Calculated values of maximum atomic spin moment, density and mean nearest-neighbour distance for 6 crystals of two elements follow. Method: PBEsol. Program: Quantum ESPRESSO 7.5. Mean atomic mass is derived from composition and is not a calculated result.

| crystal | structure | max. spin moment of an atom (μB) | density (g/cm³) | mean atomic mass (u) | mean nearest-neighbour distance (Å) |
|---|---|---|---|---|---|
| V2O3 | Ia-3 | 1.53 | 4.97 | 30.0 | 1.950 |
| NiO | P6_3/mmc | 0.27 | 6.20 | 37.3 | 1.961 |
| MnB | I4_1/amd | 1.48 | 6.81 | 32.9 | 1.965 |
| CoNi2 | P-3m1 | 1.76 | 9.40 | 58.8 | 2.441 |
| Ni3Cu | R-3m | 0.67 | 9.41 | 59.9 | 2.444 |
| FePb | P2_13 | 2.48 | 11.95 | 131.5 | 2.724 |

Sorted by density, the crystals stand in exactly the same order as sorted by mean nearest-neighbour distance. The largest mean nearest-neighbour distance belongs to FePb (2.724 Å), the smallest mean nearest-neighbour distance to V2O3 (1.950 Å).